# Table: distance to the site's neighbours and change in volume per atom of point defects in crystals that contain boron

We calculated distance to the site's neighbours and change in volume per atom for 17 point defects in crystals that contain boron. The method was PBEsol and the program was the unnamed code. The results are collected in the table below.

| crystal | crystal structure | defect | mean distance to neighbours (Å) | change in volume (%) |
|---|---|---|---|---|
| Ta3V3B4 | P2/m | 25% N | 2.129 | -1.823 |
| ZrB2 | P6/mmm | Nb-doped, cell of 24 atoms | 2.497 | -1.380 |
| Fe2B | I4/mcm | C-doped, cell of 24 atoms | 2.116 | -0.326 |
| AlIn2BN4 | I-4 | Cd-doped, cell of 40 atoms | 2.248 | 0.009 |
| MgB2 | P6/mmm | Ag-doped, cell of 72 atoms | 2.520 | 0.218 |
| FeCoB2 | I-4m2 | 12.5% Cu | 2.178 | 0.359 |
| Fe2NiB3 | Cmcm | 12.5% Mn | 2.112 | 0.377 |
| LaRh3B | Pm-3m | 25% O | 2.153 | 0.635 |
| ThOs2B2 | Fddd | Ba-doped, cell of 30 atoms | 3.055 | 0.956 |
| Ta3B4 | Immm | F-doped, cell of 35 atoms | 2.156 | 1.320 |
| CuBSe2 | I-42d | I-doped, cell of 32 atoms | 2.437 | 2.087 |
| AlAg2BS4 | I-4 | Ga-doped, cell of 40 atoms | 2.262 | 2.714 |
| B | R-3m | 8.33% Be | 1.874 | 3.284 |
| AlB5Sb6 | P3m1 | Sn-doped, cell of 48 atoms | 2.661 | 3.331 |
| BP | wurtzite | 6.25% Sn | 2.375 | 5.563 |
| B7P2N5 | R3m | 14.3% Si | 2.110 | 6.570 |
| Ga3B4P7 | I-4m2 | 25% Sn | 2.524 | 12.880 |

The distance to the site's neighbours is largest for Ba-doped ThOs2B2 (3.055 Å) and smallest for B with 8.33% Be (1.874 Å). Knowing the distance to the site's neighbours of a crystal here tells us little about its change in volume per atom. The two are not clearly related. Compare C-doped Fe2B with B7P2N5 with 14.3% Si. With a distance to the site's neighbours of 2.116 Å and 2.110 Å, the two are close. With a change in volume per atom of -0.326 % and 6.570 %, they are not.